### Calculated band gaps of crystals of space group Cm that contain sulfur

For 9 crystals of space group Cm that contain sulfur, the table gives the band gaps obtained from PBE calculations in Quantum ESPRESSO. Relaxation of the crystal structures had been done beforehand with PBEsol. The mean atomic mass is not a calculated result but follows from the formula.

| crystal | mean atomic mass (u) | band gap (eV) |
|---|---|---|
| Cd4Pb4SeS7 | 98.9 | 1.37 |
| Cd5PbTeSe2S3 | 95.9 | 0.73 |
| Ge3Sn2Te2Se2S | 90.1 | 0.21 |
| IrTeS | 117.3 | 0.00 |
| Hg4Pb4SeS7 | 120.9 | 1.04 |
| TiNb2VS8 | 45.1 | 0.00 |
| MgCd3Se2S2 | 72.9 | 1.20 |
| Hf3TeSe4S | 112.3 | 0.16 |
| CdHg2S3 | 101.6 | 0.00 |

For these crystals, knowing the mean atomic mass says little about the band gap. Of the entries, 6 contain selenium, and their mean band gap is 0.79 eV, compared with 0.00 eV for the remaining crystals.